# Bulk modulus, shear modulus and Debye temperature for a set of crystals that contain titanium

The table below lists the bulk modulus, shear modulus and Debye temperature of 18 crystals that contain titanium, calculated with PBEsol in the unnamed plane-wave code.

| crystal | bulk modulus (GPa) | shear modulus (GPa) | elastic Debye temperature (K) |
|---|---|---|---|
| ZrHfTi2O8 (Pm) | 44 | 23.35 | 315 |
| TiSiO4 (F-43m) | 117 | 25.95 | 456 |
| Ti2AlCu (P4/mmm) | 131 | 64.15 | 474 |
| TiCrO3 (R3c) | 217 | 67.40 | 573 |
| TiAlCu (I4mm) | 134 | 68.13 | 486 |
| Ti2Sb2O7 (Fd-3m) | 183 | 77.92 | 538 |
| Ti3TaMn4 (Fmmm) | 214 | 90.99 | 459 |
| Ti4Co4SbAs3 (P-43m) | 172 | 92.54 | 482 |
| TiAl6W (Cmmm) | 135 | 105.63 | 587 |
| Ti2Al2RhIrRu2 (I4mm) | 231 | 113.33 | 472 |
| TiTa3N2 (P3m1) | 264 | 124.73 | 434 |
| ZrHfTi2N4 (P4mm) | 272 | 170.87 | 684 |
| TiTaSiC3 (Imm2) | 280 | 175.61 | 711 |
| Ti3VC4 (I4/mmm) | 283 | 203.59 | 964 |
| Ti3C2N (P-3m1) | 279 | 209.54 | 980 |
| Ti2CN (P4/mmm) | 286 | 210.40 | 978 |
| Ti2Ta2VC5 (R-3m) | 305 | 218.60 | 736 |
| TiNbC2 (I4_1/amd) | 297 | 220.83 | 874 |

On the whole, the Debye temperature tends to be higher where the shear modulus is higher. TiTa3N2 and TiCrO3 go against this. The shear modulus of TiTa3N2 is higher (124.73 GPa against 67.40 GPa), but its Debye temperature is lower than that of TiCrO3 (434 K against 573 K). The Debye temperature ranges from 315 K for ZrHfTi2O8 to 980 K for Ti3C2N.